We report calculated density of states near the Fermi level and substitution energy for 10 point defects in crystals that contain niobium. Calculations used r2SCAN+SOC in the unnamed plane-wave code.

| crystal | crystal structure | defect | DOS within 0.4 eV of the Fermi level (states/eV per atom) | substitution energy (eV) |
|---|---|---|---|---|
| NbN | WC type | Pt-doped, cell of 36 atoms | 0.13 | 4.955 |
| Nb2GaC | P6_3/mmc | Sn-doped, cell of 32 atoms | 0.40 | 0.479 |
| NbIr | P4/mmm | Ta-doped, cell of 32 atoms | 0.81 | -0.176 |
| Nb4Al3 | P6/mmm | Sn-doped, cell of 28 atoms | 0.76 | 1.124 |
| Nb | bcc | Al-doped, cell of 32 atoms | 1.28 | -0.850 |
| Zr2NbC2N | P-3m1 | Ta-doped, cell of 24 atoms | 0.25 | -0.116 |
| Nb3Au2 | I4/mmm | Ag-doped, cell of 25 atoms | 0.63 | 0.729 |
| Nb3Si | Pm-3n | Sb-doped, cell of 32 atoms | 0.99 | 0.327 |
| NbS | NiAs type | Te-doped, cell of 36 atoms | 0.61 | 2.441 |
| NbAlRu2 | Heusler | Cd-doped, cell of 32 atoms | 0.24 | 2.630 |

The data show a general trend of substitution energy falling with increasing density of states near the Fermi level. Compared with Ta-doped Zr2NbC2N, Sn-doped Nb4Al3 has a higher density of states near the Fermi level (0.76 states/eV per atom against 0.25 states/eV per atom), while its substitution energy is higher (1.124 eV against -0.116 eV).